# Heat capacity at 300 K and lattice parameter c in crystals with the wurtzite structure, computed values

Using VASP 6.6.1 with r2SCAN, heat capacity at 300 K and lattice parameter c were calculated for 9 crystals with the wurtzite structure. The table gives the results.

| crystal | isobaric heat capacity at 300 K (J/(K·mol of atoms)) | c (Å) |
|---|---|---|
| GaSb | 23.86 | 7.1297 |
| InAs | 23.83 | 7.0831 |
| InP | 22.63 | 6.8408 |
| AlAs | 22.00 | 6.5868 |
| GaP | 21.77 | 6.3358 |
| InN | 19.52 | 5.7284 |
| GaN | 17.56 | 5.1946 |
| AlN | 14.88 | 4.9761 |
| SiC | 13.34 | 5.0470 |

- Crystals with a larger lattice parameter c mostly have a higher heat capacity at 300 K as well, though not in every case.
- Compare SiC with AlN. The lattice parameter c of SiC is 5.0470 Å, that of AlN 4.9761 Å, and yet the heat capacity at 300 K of SiC (13.34 J/(K·mol of atoms)) is lower than that of AlN (14.88 J/(K·mol of atoms)).
- The heat capacity at 300 K ranges from 13.34 J/(K·mol of atoms) for SiC to 23.86 J/(K·mol of atoms) for GaSb.
- Averaged over the 3 crystals that contain nitrogen, the heat capacity at 300 K is 17.32 J/(K·mol of atoms), against 21.24 J/(K·mol of atoms) for the rest.
- Down one group of the periodic table the heat capacity at 300 K goes up step by step: AlN 14.88 J/(K·mol of atoms), GaN 17.56 J/(K·mol of atoms), InN 19.52 J/(K·mol of atoms).